## Calculated density and formation energy: crystals of space group P-3m1

The table lists density and formation energy for 10 crystals of space group P-3m1. All values were calculated with PET-OMat-S in UPET.

| crystal | density (g/cm³) | formation energy (eV/atom) |
|---|---|---|
| Fe2Pd | 9.056 | 0.07 |
| Au2Ge2Te5 | 8.325 | -0.07 |
| CrNiTe2 | 7.586 | -0.11 |
| Ni2RuGe6 | 7.437 | -0.14 |
| NiPtTe2 | 10.377 | -0.22 |
| BaSrIn4Bi4 | 6.534 | -0.34 |
| Ti3NiRh2 | 7.754 | -0.60 |
| Li3LaBi2 | 6.471 | -0.72 |
| MgCd2Se2S | 5.566 | -0.73 |
| YScInN3 | 6.154 | -1.13 |

At 10.377 g/cm³, NiPtTe2 has the highest density in the table. At the other end stands MgCd2Se2S, with 5.566 g/cm³. Where the density is higher, the formation energy is usually higher too. One exception is NiPtTe2. Its density of 10.377 g/cm³ exceeds the 8.325 g/cm³ of Au2Ge2Te5. Its formation energy, -0.22 eV/atom, is nevertheless lower than the -0.07 eV/atom of Au2Ge2Te5.